**Calculated elastic constant C12, mean nearest-neighbour distance and longitudinal speed of sound for crystals of space group R3 that contain oxygen**

Here you will find calculated values of the elastic constant C12, mean nearest-neighbour distance and longitudinal speed of sound for 18 crystals of space group R3 that contain oxygen. The calculations were done with SevenNet-0 in SevenNet.

```
crystal,C12 (GPa),mean nearest-neighbour distance (Å),longitudinal speed of sound (km/s)
Ti2MnCdO6,137,1.951,6.4
ZnPdPb2O6,115,2.114,4.2
AlGa2InO6,157,1.946,6.9
MgZnGe2O6,140,1.921,6.8
MgHf2ZnO6,135,2.046,5.4
Al2GeSnO6,129,1.955,6.7
MgZnSi2O6,148,1.827,8.2
HfZn2SiO6,188,1.881,7.1
LiTaNbAgO6,70,1.997,4.8
Sc2AlBiO6,127,2.018,6.4
LiInSn2O6,97,2.078,5.5
MgZnSn2O6,125,2.063,6.0
GaHgSn2O6,120,2.081,4.7
V3AlO6,175,1.954,7.3
Ba3Mg2HgB3O9F3,68,1.767,4.5
Hf2FeNiO6,125,2.051,4.5
Sc2Al3GaIn2O12,149,1.950,7.2
Ni3SO6,171,1.797,7.0
```

The highest elastic constant C12 in the table belongs to HfZn2SiO6, at 188 GPa. The lowest belongs to Ba3Mg2HgB3O9F3, at 68 GPa. In most cases, a crystal whose elastic constant C12 is higher also has a longitudinal speed of sound that is higher, although there are exceptions. Hf2FeNiO6 and LiInSn2O6 go against this tendency. The elastic constant C12 of Hf2FeNiO6 (125 GPa) is higher than that of LiInSn2O6 (97 GPa), yet its longitudinal speed of sound (4.5 km/s) is lower than the longitudinal speed of sound of LiInSn2O6 (5.5 km/s).